### Point defects in crystals that contain silicon: defect formation energy, outward shift of the neighbours and maximum shift of a host atom

The table covers 18 point defects in crystals that contain silicon. Its columns give the defect formation energy, outward shift of the neighbours and maximum shift of a host atom, computed with PET-MAD-S 1.6 in UPET 0.3.1.

| crystal | crystal structure | defect | defect formation energy (eV) | mean outward shift of neighbours (Å) | max. shift of a host atom (Å) |
|---|---|---|---|---|---|
| Zr3HfSi4S4 | I4mm | Si vacancy, cell of 23 atoms | 1.91 | 0.01 | 0.07 |
| W2Mo2Si5Ge3 | Pm | Ge-on-Mo antisite (next to 3 Ge and 7 Si), cell of 24 atoms | 5.04 | 0.07 | 0.09 |
| ZrHfSi2 | Pmn2_1 | Hf vacancy, cell of 31 atoms | 3.45 | -0.06 | 0.10 |
| TiPd2MoSi4 | P4/mmm | Ti vacancy, cell of 31 atoms | 1.86 | -0.06 | 0.11 |
| NiSi | P2_13 | Si-on-Ni antisite, cell of 32 atoms | 2.68 | 0.06 | 0.14 |
| Si4Ge5Sn | Imm2 | Sn-on-Ge antisite (site 5 of 5), cell of 30 atoms | 0.33 | 0.13 | 0.15 |
| CoSi | P2_13 | Si-on-Co antisite, cell of 32 atoms | 2.68 | 0.03 | 0.16 |
| W3Si5Ge | Cm | Si vacancy (site 1 of 5), cell of 26 atoms | 1.82 | -0.03 | 0.16 |
| Si3Ge4Sn | Pmm2 | Si-on-Sn antisite, cell of 32 atoms | -0.14 | -0.17 | 0.18 |
| TiSi | Cmmm | Si-on-Ti antisite, cell of 32 atoms | 0.69 | 0.02 | 0.22 |
| WSiGe | Amm2 | Ge vacancy (next to 2 Ge, 3 Si and 5 W), cell of 23 atoms | 1.16 | -0.07 | 0.26 |
| SiGe2C | P-4m2 | C-on-Si antisite, cell of 32 atoms | 0.76 | -0.26 | 0.27 |
| Ti3Pd3Pt2Si8 | Pm | Si vacancy (next to 3 Pd, 2 Pt, 5 Si and 3 Ti), cell of 31 atoms | 0.63 | -0.04 | 0.27 |
| Pd5PtSi2Ge | Pm | Ge-on-Pd antisite (site 5 of 5), cell of 27 atoms | 1.84 | 0.02 | 0.31 |
| Si2GeC | P-4m2 | Si-on-C antisite, cell of 32 atoms | -0.30 | 0.33 | 0.33 |
| SiGe | Imm2 | Ge vacancy (next to 2 Ge and 2 Si), cell of 29 atoms | 3.51 | -0.32 | 0.43 |
| Si2Ge3C | Cm | Si vacancy (next to 2 C), cell of 35 atoms | 1.87 | 0.50 | 0.50 |
| Si5Ge5Pb2 | P3m1 | Ge vacancy (site 3 of 5), cell of 35 atoms | 3.74 | -0.48 | 1.21 |

The largest maximum shift of a host atom belongs to the Ge vacancy in Si5Ge5Pb2, with 1.21 Å. The smallest maximum shift of a host atom belongs to the Si vacancy in Zr3HfSi4S4, with 0.07 Å. Sorting by maximum shift of a host atom does not sort by outward shift of the neighbours. In this set they seem unrelated. All defects here are neutral. Atoms are exchanged with the pure elements when computing their energies.